The maximum atomic spin moment and maximum gap near the Fermi level given here for 8 point defects in crystals that contain oxygen are computed values. They come from PBE calculations carried out with Quantum ESPRESSO.

```
crystal	crystal structure	defect	max. spin moment of an atom (μB)	max. gap near the Fermi level (eV)
MgZnCdO3	P3m1	Mg vacancy, cell of 23 atoms	0.419	0.6
NaNbO3	R3c	16.7% N	0.578	1.0
Ba2TiSnO6	Pmm2	V-doped, cell of 40 atoms	0.666	1.6
AlGaO3	C2/m	8.33% N	0.491	2.1
YNbSi2O8	I-4m2	25% Ga	0.121	2.4
Al2O3	C2/m	Hg-doped, cell of 30 atoms	0.210	3.0
MgO	wurtzite	Mg vacancy, +2.25% biaxial strain in the (0001) plane, cell of 35 atoms	0.386	3.2
Mg2SiGeO6	R3	Al-doped, cell of 40 atoms	0.079	4.5
```

There is an inverse tendency between maximum gap near the Fermi level and maximum atomic spin moment. Crystals with a larger maximum gap near the Fermi level mostly show a smaller maximum atomic spin moment. An example against the trend is V-doped Ba2TiSnO6. Its maximum gap near the Fermi level of 1.6 eV exceeds the 0.6 eV of the Mg vacancy in MgZnCdO3. Its maximum atomic spin moment of 0.666 μB is nonetheless larger than that of the Mg vacancy in MgZnCdO3, which is 0.419 μB. The maximum atomic spin moment of V-doped Ba2TiSnO6 is the largest in this set, at 0.666 μB. At the other end, Al-doped Mg2SiGeO6 has a maximum atomic spin moment of 0.079 μB.